**Table of band gaps for crystals of three elements**

For 17 crystals of three elements, the table gives the band gaps as calculated with PBE+U in SIESTA. The structures were relaxed beforehand with r2SCAN, a different method. The mean atomic mass is not a calculated result but follows from the formula.

```
crystal                    mean atomic mass (u)  band gap (eV)
LaCuSe2 (R-3m)                             90.1            2.3
HfPbO3 (cubic perovskite)                  86.7            2.5
LaCuS2 (R-3m)                              66.6            2.5
BiFeO3 (R3m)                               62.6            2.5
LaCuO2 (R-3m)                              58.6            3.1
BaZrO3 (cubic perovskite)                  55.3            3.1
BaTiO3 (cubic perovskite)                  46.6            2.0
TaVO5 (P2_1/m)                             44.6            1.8
Sr2Mn2O5 (Pbam)                            40.6            0.2
SrTiO3 (I4/mcm)                            36.7            2.2
ZrGe3O8 (Immm)                             36.4            1.5
TiZnO3 (R-3)                               32.2            3.4
ZrSi3O8 (Immm)                             25.3            3.0
TiSiO4 (P-3m1)                             23.3            3.7
CrHO2 (I4/m)                               21.3            1.9
CrHO2 (Pnma)                               21.3            2.2
CrHO2 (Cmcm)                               21.3            2.0
```

Across these crystals, band gap and mean atomic mass do not follow each other in any clear way.